Comparison of crystals of four elements by minimum direct gap and effective hole mass

For 10 crystals of four elements, the minimum direct gap and effective hole mass given below were calculated with optB86b-vdW in VASP. All structures were first relaxed with PBEsol and then used for these calculations. The column of mean atomic mass is fixed by the composition and does not depend on the calculations.

```
crystal            mean atomic mass (u)  minimum direct gap (eV)  hole mass (mₑ)
LaLuAl2O6 (I-42m)                    46                     3.91             1.0
K3NaTe2O6 (P-3)                      41                     3.87             2.0
Ca2ZrGeO6 (Amm2)                     34                     3.32             1.7
BaCaTi2O6 (R3m)                      37                     2.30             1.2
KCaLuH6 (P-6m2)                      29                     2.26             0.8
KLuCdH6 (P3m1)                       37                     1.49             0.3
Mg2Cd2Te3Se (C2)                     92                     1.42             0.3
Al2GaInN4 (P3m1)                     37                     0.95             0.8
YScInN3 (I4mm)                       48                     0.65             0.4
YScAlN3 (I4mm)                       34                     0.51             0.4
```

- LaLuAl2O6 and K3NaTe2O6 are almost alike in minimum direct gap, at 3.91 eV and 3.87 eV, while their values of effective hole mass, 1.0 mₑ and 2.0 mₑ, are well apart.
- Crystals with a larger minimum direct gap tend to have a larger effective hole mass as well.
- One departure from this trend concerns LaLuAl2O6 and Ca2ZrGeO6. Although the minimum direct gap of LaLuAl2O6 is larger (3.91 eV versus 3.32 eV), its effective hole mass is smaller (1.0 mₑ versus 1.7 mₑ).
- Another counterexample concerns KLuCdH6 and Al2GaInN4. Although KLuCdH6 has the larger minimum direct gap of the two (1.49 eV versus 0.95 eV), its effective hole mass is smaller (0.3 mₑ versus 0.8 mₑ).

The calculations leave open whether each of these crystals can be made, and several exist only as theoretical structures.